For this report, 11 crystals that contain sulfur were studied. Their elastic constant C44 and minimum direct gap, as calculated with PBE+D3(BJ) in VASP 6.6.1, are shown in the table.

| crystal | structure | C44 (GPa) | minimum direct gap (eV) |
|---|---|---|---|
| HgS | P3_221 | 18.7 | 1.251 |
| CdS | wurtzite | 13.5 | 1.192 |
| GeSn3Se4S4 | P3m1 | 10.5 | 0.544 |
| In4SeS3 | P3m1 | 9.6 | 0.668 |
| Zr2Se3S | P3m1 | 14.4 | 0.888 |
| TiSnS4 | P3m1 | 8.2 | 0.578 |
| Sc2Zn2S5 | P-3m1 | 18.6 | 1.714 |
| Y2Te2S | R-3m | 16.3 | 0.752 |
| In2S3 | R-3m | 15.8 | 0.974 |
| SnS2 | CdI2 type | 11.2 | 1.738 |
| BiSbS3 | R3m | 24.1 | 0.392 |

BiSbS3 has the highest elastic constant C44 in the table (24.1 GPa), while the lowest elastic constant C44 belongs to TiSnS4 (8.2 GPa). Comparing the elastic constant C44 with the minimum direct gap does not show a clear pattern in this table.